Density and volume per atom of crystals that contain vanadium

We calculated the density and volume per atom of 15 crystals that contain vanadium with PET-MAD-S 1.6+D3(BJ). The calculations used UPET 0.3.1. The table gives the results. Mean atomic masses are taken from the formula alone.

```
crystal    structure  mean atomic mass (u)  density (g/cm³)  volume per atom (Å³)
TaVSe5            Pm                  89.5             5.53                 26.87
TaVCdO6           Cm                  48.9             6.56                 12.39
TaVO5             Pm                  44.6             5.99                 12.34
LaVO4       I4_1/amd                  42.3             4.67                 15.03
TaNb2VO10         P1                  41.3             5.13                 13.35
LuYV2O8        I-4m2                  41.1             5.28                 12.93
VZn2N3        Cmc2_1                  37.3             5.48                 11.30
Sr2ScVO6        I4/m                  36.7             5.05                 12.06
NbVO5         Pmn2_1                  32.0             4.07                 13.04
VBS4             I-4                  31.7             2.62                 20.07
V2AgHO6           R3                  30.7             4.84                 10.53
CaV2O6         Fm-3m                  26.4             3.92                 11.21
V2CuHO6           R3                  26.2             4.80                  9.09
V3Al3N8         R-3m                  24.7             4.30                  9.55
KV2HO6            R3                  23.8             3.20                 12.33
```

The volume per atom ranges from 9.09 Å³ for V2CuHO6 to 26.87 Å³ for TaVSe5. The mean atomic mass largely follows the volume per atom. Crystals with a larger volume per atom mostly show a higher mean atomic mass. VBS4 and TaVO5 go against this trend. The volume per atom of VBS4 is larger (20.07 Å³ against 12.34 Å³). Yet its mean atomic mass is lower: 31.7 u against 44.6 u. The 11 crystals that contain oxygen have a mean volume per atom of 12.21 Å³. The others have a mean of 16.95 Å³.